# Calculated defect formation energy and maximum shift of a host atom of nickel interstitials

The table lists the defect formation energy and maximum shift of a host atom of 7 nickel interstitials, which we calculate with MACE-MPA-0 in MACE 0.3.16.

| crystal | crystal structure | defect | defect formation energy (eV) | max. shift of a host atom (Å) |
|---|---|---|---|---|
| Ti2NiRuSi2 | R-3m | Ni interstitial, cell of 25 atoms | -0.654 | 2.91 |
| Ti6Ga16Ni7 | Fm-3m | Ni interstitial, cell of 30 atoms | -0.508 | 0.52 |
| Ni2AsP | P-6m2 | Ni interstitial, cell of 37 atoms | 0.369 | 0.34 |
| NiS | NiAs type | Ni interstitial, cell of 37 atoms | 0.567 | 1.29 |
| NbNiGe2 | P4/nmm | Ni interstitial, cell of 33 atoms | 0.731 | 0.28 |
| Mg3Ni20B6 | Fm-3m | Ni interstitial, cell of 30 atoms | 2.467 | 0.13 |
| Ni | fcc | Ni interstitial, cell of 28 atoms | 5.299 | 0.33 |

The Ni interstitial in Mg3Ni20B6 gives the smallest maximum shift of a host atom we find in this table, 0.13 Å, while the Ni interstitial in Ti2NiRuSi2 gives the largest maximum shift of a host atom, 2.91 Å. We see maximum shift of a host atom and defect formation energy move in opposite directions in most rows: a crystal with a larger maximum shift of a host atom usually has a lower defect formation energy. The tendency does not hold for the Ni interstitial in NiS and the Ni interstitial in Ti6Ga16Ni7. Although the Ni interstitial in NiS has the larger maximum shift of a host atom of the two, 1.29 Å against 0.52 Å, its defect formation energy of 0.567 eV is higher than the -0.508 eV of the Ni interstitial in Ti6Ga16Ni7.